Below are the effective electron mass, mean nearest-neighbour distance and minimum direct gap of 15 crystals that contain zirconium. Every value was computed with PBEsol using SIESTA.

```
crystal               structure  electron mass (mₑ)  mean nearest-neighbour distance (Å)  minimum direct gap (eV)
Sr2ZrSnO6                  P4/m                 0.4                                 2.18                     3.49
BaZrO3                   I4/mcm                 0.5                                 2.24                     3.06
ZrSiGeO6                     P2                 0.8                                 1.71                     4.53
BaZrAl2O6                P4/mmm                 0.6                                 2.00                     2.08
ZrHfO4                   P4/nbm                 0.8                                 2.08                     3.82
Zr3HfO8                   I-42m                 0.8                                 2.08                     4.02
ZrSi2SnO8                  Immm                 0.3                                 1.85                     2.05
ZrSnPb2Se6                   Cm                 0.5                                 2.62                     0.70
ZrSO                     P4/nmm                 0.4                                 2.36                     0.58
ZrZnCu2Se3S                  P1                 0.6                                 2.35                     1.22
BaZrO3         cubic perovskite                 0.5                                 2.27                     3.30
Zr2HfSiO8                 I-42m                 1.4                                 1.89                     4.34
Ba4ZrTiSn2O12            I4/mmm                 0.3                                 2.20                     1.79
Ba2ZrPbO6                 Fm-3m                 0.4                                 2.26                     2.02
ZrCdB2O6                    R-3                 0.6                                 1.55                     4.30
```

Broadly speaking, crystals whose mean nearest-neighbour distance is larger mostly have a smaller minimum direct gap. Comparing Sr2ZrSnO6 and ZrSi2SnO8 shows an exception. The mean nearest-neighbour distance is larger for Sr2ZrSnO6 (2.18 Å) than for ZrSi2SnO8 (1.85 Å). The minimum direct gap, however, is larger for Sr2ZrSnO6 (3.49 eV) than for ZrSi2SnO8 (2.05 eV). Sr2ZrSnO6 and Ba4ZrTiSn2O12 have almost the same mean nearest-neighbour distance (2.18 Å and 2.20 Å), but their minimum direct gap differs clearly: 3.49 eV against 1.79 eV. Calculations of this kind do not show whether all of these crystals can be made, and some of them exist only on paper.